The table lists 11 sheets that contain sulfur with their ionisation energy and electron affinity, calculated with LDA in GPAW 26.7.0. Before these calculations, the crystal structures had been relaxed with r2SCAN+rVV10.

```
crystal           form  ionisation energy (eV)  electron affinity (eV)
Sn2SeS    single layer                   4.793                    3.61
GeSnSeS       2 layers                   5.053                    4.19
W2Te3S    single layer                   5.062                    3.96
CoPS3         2 layers                   5.128                    5.09
WS2           5 layers                   5.366                    4.31
CoSbS3    single layer                   5.370                    5.08
PdS2          2 layers                   5.445                    4.90
MgSnP2S6      2 layers                   5.796                    4.11
SnPS3         3 layers                   5.909                    4.45
Sc2Ge2S5  single layer                   6.318                    5.36
Hf2TiS6   single layer                   6.361                    5.72
```

A larger electron affinity tends to go with a higher ionisation energy in this table. The tendency does not hold for CoPS3 and MgSnP2S6. Although CoPS3 has the larger electron affinity, 5.09 eV compared with 4.11 eV, its ionisation energy of 5.128 eV is lower than the 5.796 eV of MgSnP2S6. Among these crystals, Sn2SeS has the lowest ionisation energy, 4.793 eV, while that of Hf2TiS6 is highest, 6.361 eV.